Calculated band gap and ionisation energy: films that contain zinc

Here 14 films that contain zinc are listed with band gap and ionisation energy. These values were calculated in VASP with r2SCAN.

```
crystal           crystal structure    film  band gap (eV)  ionisation energy (eV)
MgZnO2(010)                  Pmc2_1  22.4 Å            2.1                   5.163
Zn2CdS3(110)                 Cmc2_1   5.8 Å            2.8                   6.255
SrCaZn4P4(010)                 C2/m   4.0 Å            2.0                   4.436
SrZn2N2(11-20)                P-3m1   3.6 Å            0.7                   3.125
Zn5TeSeS3(010)                 Imm2   7.9 Å            2.0                   5.378
Mg2ZnHgO4(010)                 Amm2  12.0 Å            0.8                   5.669
ZnHgSe2(11-20)                 P3m1   8.3 Å            1.6                   5.897
ZnSe(10-10)                  P6_3mc   3.4 Å            2.7                   6.003
ZnCdSe2(010)                 Pmc2_1  14.4 Å            1.7                   5.843
Zn3Se2S(100)                 Cmc2_1  11.7 Å            2.6                   6.180
ZnSiN2(100)                  Pna2_1  10.5 Å            2.4                   5.646
MgZn4SeS4(11-20)                R3m   3.9 Å            3.2                   6.193
Zn3SeS2(010)                   Imm2  11.6 Å            2.5                   6.019
MnZn4Se5(11-20)                 R3m   8.2 Å            1.6                   5.497
```

A larger band gap mostly goes with a higher ionisation energy. This is a tendency, not a strict rule. The tendency fails for MgZnO2(010) and ZnHgSe2(11-20). The band gap is 2.1 eV for MgZnO2(010) and 1.6 eV for ZnHgSe2(11-20). The ionisation energy is 5.163 eV for MgZnO2(010) and 5.897 eV for ZnHgSe2(11-20), so that of MgZnO2(010) is lower.

The band gap is largest for MgZn4SeS4(11-20) (3.2 eV). It is smallest for SrZn2N2(11-20) (0.7 eV). In the table, 5 crystals contain sulfur. Their mean band gap is 2.6 eV, against 1.7 eV for the rest.